Crystals of space group Immm that contain silicon: densities of states near the Fermi level

With r2SCAN in VASP, we calculate the densities of states near the Fermi level of 8 crystals of space group Immm that contain silicon and list them below. The calculations start from crystal structures that PBEsol has already relaxed. Unlike the other columns, the mean atomic mass is not a calculated result but follows from the formula.

| crystal | DOS within 0.2 eV of the Fermi level (states/eV per atom) | mean atomic mass (u) |
|---|---|---|
| CoNi2Si6 | 0.12 | 38.3 |
| Co2NiSi6 | 0.22 | 38.3 |
| NiRu2Si6 | 0.31 | 47.7 |
| NiPd2Si6 | 0.26 | 48.9 |
| Y2AlSi2 | 0.44 | 52.2 |
| TiTaSi2 | 0.43 | 71.2 |
| ZrTaSi2 | 0.42 | 82.1 |
| HfTaSi2 | 0.37 | 103.9 |

Crystals with a higher density of states near the Fermi level mostly have a higher mean atomic mass as well. The tendency fails for Y2AlSi2 against HfTaSi2: the density of states near the Fermi level of Y2AlSi2 is higher (0.44 states/eV per atom versus 0.37 states/eV per atom), and still its mean atomic mass is lower (52.2 u versus 103.9 u). In the series TiTaSi2 0.43 states/eV per atom, ZrTaSi2 0.42 states/eV per atom, HfTaSi2 0.37 states/eV per atom, one element moves down a group, and the density of states near the Fermi level falls at each step.